For 12 crystals of four elements, the mean nearest-neighbour distance and minimum direct gap were computed with WC using SIESTA, and the results are collected in the following table.

```
crystal            mean nearest-neighbour distance (Å)  minimum direct gap (eV)
MgCdC2O6 (R-3)                                   1.482                     4.52
HfPbO2F2 (R3m)                                   2.168                     3.50
Ba2YTaO6 (C2/m)                                  2.173                     3.47
Ba2ZnWO6 (Fm-3m)                                 2.139                     3.04
Ba2ZrTiO6 (Pmm2)                                 2.141                     2.68
BaTiB2O6 (R-3)                                   1.578                     2.57
Ba2ZrTiO6 (P4mm)                                 2.139                     2.38
CaMgNCl (I-4m2)                                  2.270                     1.42
Li2ZnCdP2 (R3m)                                  2.502                     0.98
SrAgOF (P4/nmm)                                  2.459                     0.38
Al2Ga3Sb3As2 (Cm)                                2.535                     0.33
Ga5InAs3P3 (P3m1)                                2.421                     0.24
```

In general, the mean nearest-neighbour distance is smaller where the minimum direct gap is larger. A counterexample is HfPbO2F2, whose minimum direct gap (3.50 eV) is larger than that of BaTiB2O6 (2.57 eV) but whose mean nearest-neighbour distance (2.168 Å) is larger than the value for BaTiB2O6 (1.578 Å).